For this table we calculated the density of states near the Fermi level and mean nearest-neighbour distance of 13 crystals of two elements, using PBEsol as implemented in the unnamed code. No calculation was needed for the mean atomic mass, because it is set by the formula of each crystal.

| crystal | structure | DOS within 0.2 eV of the Fermi level (states/eV per atom) | mean atomic mass (u) | mean nearest-neighbour distance (Å) |
|---|---|---|---|---|
| Mg3N | P6_322 | 0.414 | 21.73 | 2.1699 |
| Al4Cu | Ccce | 0.332 | 34.29 | 2.4417 |
| NiSi2 | I4/mcm | 0.301 | 38.29 | 2.4040 |
| Al4Co3 | C2/m | 0.553 | 40.68 | 2.3947 |
| Si3Sn | Cm | 0.431 | 50.74 | 2.4199 |
| Ni2Cu3 | R-3m | 0.678 | 61.60 | 2.4801 |
| AlAg3 | Fm-3m | 0.265 | 87.65 | 2.7653 |
| GeSn | F222 | 0.456 | 95.67 | 2.7774 |
| Nb4W3 | R-3m | 0.974 | 131.88 | 2.7254 |
| Ag2Pt | CdI2 type | 0.348 | 136.94 | 2.7939 |
| AlPt2 | P6_3/mmc | 0.341 | 139.05 | 2.5667 |
| Ta6Mo | C2/m | 1.089 | 168.81 | 2.7707 |
| Hf3Bi | P6_3/mmc | 1.220 | 186.11 | 3.0598 |

If you sort by mean nearest-neighbour distance, Hf3Bi comes out on top with 3.0598 Å, while Mg3N sits at the bottom with 2.1699 Å. Looking at mean nearest-neighbour distance and mean atomic mass side by side, most crystals with a larger mean nearest-neighbour distance also show a higher mean atomic mass. An example that goes the other way: the mean nearest-neighbour distance of GeSn (2.7774 Å) is larger than that of AlPt2 (2.5667 Å), and still GeSn has a lower mean atomic mass, 95.67 u compared with 139.05 u. Similar mean nearest-neighbour distance does not guarantee similar mean atomic mass: GeSn has 2.7774 Å and 95.67 u, while Ta6Mo has 2.7707 Å and 168.81 u.